For 12 sheets that contain tellurium I calculated the work function and density of states near the Fermi level with LDA in GPAW. The results are in the table that follows. All structures used here had already been relaxed with rev-vdW-DF2.

```
crystal             form  work function (eV)  DOS within 0.2 eV of the Fermi level (states/eV per atom)
FeTe            3 layers               4.417                                                        0.8
Ta2Te           2 layers               4.038                                                        0.7
TiMoTe4         2 layers               5.305                                                        0.7
HfVTe2S2        2 layers               5.303                                                        0.7
CrTe2           3 layers               5.302                                                        0.6
HfVTe4          2 layers               5.044                                                        0.6
CoTe2           4 layers               5.020                                                        0.6
HfNbTe2Se2  single layer               4.922                                                        0.5
Ni2SbTe2        3 layers               4.928                                                        0.5
HfTaTe4         2 layers               4.660                                                        0.5
PtTe            2 layers               4.827                                                        0.5
HfCrTe2S2       2 layers               5.453                                                        0.4
```

Comparing density of states near the Fermi level with work function across these crystals gives no recognisable trend. Of all entries, HfCrTe2S2 shows the largest work function (5.453 eV), while Ta2Te shows the smallest work function (4.038 eV).